Crystals that contain copper: elastic constant C13, elastic constant C12, longitudinal speed of sound and volume per atom

The following values of elastic constant C13, elastic constant C12, longitudinal speed of sound and volume per atom were obtained by calculation for 12 crystals that contain copper. All calculations used PET-OMat-S as implemented in UPET 0.3.1.

| crystal | C13 (GPa) | C12 (GPa) | longitudinal speed of sound (km/s) | volume per atom (Å³) |
|---|---|---|---|---|
| AlCuTe2 (I-42d) | 41.5 | 40.87 | 3.9 | 27.98 |
| Mg2GaCuSe4 (I-42m) | 42.4 | 42.83 | 4.4 | 24.69 |
| InTlCu2S4 (I-4) | 50.5 | 49.72 | 4.1 | 22.33 |
| Ti5Al4Cu (P4/mmm) | 94.9 | 73.11 | 6.5 | 15.84 |
| Ti2CoCu (P4mm) | 113.8 | 111.01 | 5.7 | 13.78 |
| AlCoCu2 (R-3m) | 93.5 | 112.27 | 5.3 | 12.39 |
| Cu6Au (R-3m) | 97.6 | 119.26 | 4.3 | 12.97 |
| NiCu2Ag (I4/mmm) | 127.6 | 122.57 | 4.6 | 12.96 |
| CoCu3 (I4/mmm) | 133.0 | 128.37 | 5.0 | 11.60 |
| Ti2CuRu (P4mm) | 119.6 | 135.54 | 5.6 | 14.61 |
| Cu3Ru (P4/mmm) | 153.0 | 138.78 | 5.0 | 12.42 |
| NiCuIr (P3m1) | 122.9 | 155.98 | 5.0 | 12.70 |

The data indicate that a smaller volume per atom is usually found alongside a higher elastic constant C12. One departure from this concerns Ti2CuRu and AlCoCu2. Although the elastic constant C12 of Ti2CuRu is higher, at 135.54 GPa against 112.27 GPa, its volume per atom is larger, at 14.61 Å³ against 12.39 Å³. A further exception concerns NiCuIr and CoCu3. NiCuIr has the higher elastic constant C12 of the two (155.98 GPa against 128.37 GPa), yet its volume per atom is larger than that of CoCu3 (12.70 Å³ against 11.60 Å³). Among these crystals the volume per atom is largest for AlCuTe2 (27.98 Å³) and smallest for CoCu3 (11.60 Å³).